## Crystals of space group P4/nmm, elastic constant C13, band gap and Young's modulus

This entry lists 8 crystals of space group P4/nmm together with their elastic constant C13, band gap and Young's modulus, which I obtained from LDA calculations in CP2K 2026.2.

```json
[
  {"crystal": "ZrSnTe", "C13 (GPa)": 52, "band gap (eV)": 0.00, "Young's modulus (GPa)": 158.5},
  {"crystal": "BiClO", "C13 (GPa)": 48, "band gap (eV)": 2.40, "Young's modulus (GPa)": 91.1},
  {"crystal": "BiBrO", "C13 (GPa)": 33, "band gap (eV)": 1.95, "Young's modulus (GPa)": 74.9},
  {"crystal": "ZnSe", "C13 (GPa)": 17, "band gap (eV)": 1.56, "Young's modulus (GPa)": 45.6},
  {"crystal": "ZrSiTe", "C13 (GPa)": 52, "band gap (eV)": 0.00, "Young's modulus (GPa)": 118.2},
  {"crystal": "ZrGeTe", "C13 (GPa)": 83, "band gap (eV)": 0.00, "Young's modulus (GPa)": 142.8},
  {"crystal": "ZrSiS", "C13 (GPa)": 86, "band gap (eV)": 0.00, "Young's modulus (GPa)": 254.0},
  {"crystal": "BiIO", "C13 (GPa)": 19, "band gap (eV)": 1.40, "Young's modulus (GPa)": 56.3}
]
```

- In the series BiClO 2.40 eV, BiBrO 1.95 eV, BiIO 1.40 eV, where only one element changes down its group, the band gap decreases every time.
- As a rule, a larger band gap goes with a lower elastic constant C13 in this table.
- BiClO does not fit this: its band gap is larger than that of ZnSe (2.40 eV against 1.56 eV), yet its elastic constant C13 is higher (48 GPa against 17 GPa).
- Mean band gap: 0.00 eV over the 4 crystals that contain zirconium, 1.83 eV over the rest.